Results for crystals that contain tantalum: volume per atom and Poisson's ratio

The table lists the volume per atom and Poisson's ratio of 12 crystals that contain tantalum, as calculated with MACE-MPA-0 in MACE 0.3.16. No calculation is involved in the mean atomic mass, which is fixed by the formula.

| crystal | mean atomic mass (u) | volume per atom (Å³) | Poisson's ratio |
|---|---|---|---|
| CaTa2O6 (P4_2/mnm) | 55.3 | 12.960 | 0.299 |
| TaSeN (P2_1/c) | 91.3 | 14.847 | 0.288 |
| Ta3CrC2 (P6_3/mmc) | 103.1 | 13.009 | 0.316 |
| TaFeO4 (I-4m2) | 50.1 | 12.853 | 0.335 |
| TaNbN2 (P-6) | 75.5 | 11.472 | 0.376 |
| Ta12GaGe3 (Fm-3) | 153.7 | 16.626 | 0.303 |
| TaNb5C6 (P-6) | 59.8 | 12.448 | 0.362 |
| Ta4FeTe4Se4 (F-43m) | 123.5 | 24.933 | 0.321 |
| HfTaC2 (P2/m) | 95.9 | 11.757 | 0.219 |
| Ta3V3B8 (Cm) | 55.9 | 9.573 | 0.232 |
| Sr3Ta2NbO9 (P-3m1) | 57.4 | 13.469 | 0.316 |
| TaNbP2 (Pc) | 84.0 | 15.495 | 0.260 |

The highest Poisson's ratio in the table is found for TaNbN2 (0.376), the lowest for HfTaC2 (0.219). No consistent tendency links the Poisson's ratio to the mean atomic mass among the listed crystals. A similar mean atomic mass, 55.3 u for CaTa2O6 and 55.9 u for Ta3V3B8, is accompanied by a clearly different Poisson's ratio: 0.299 and 0.232 respectively.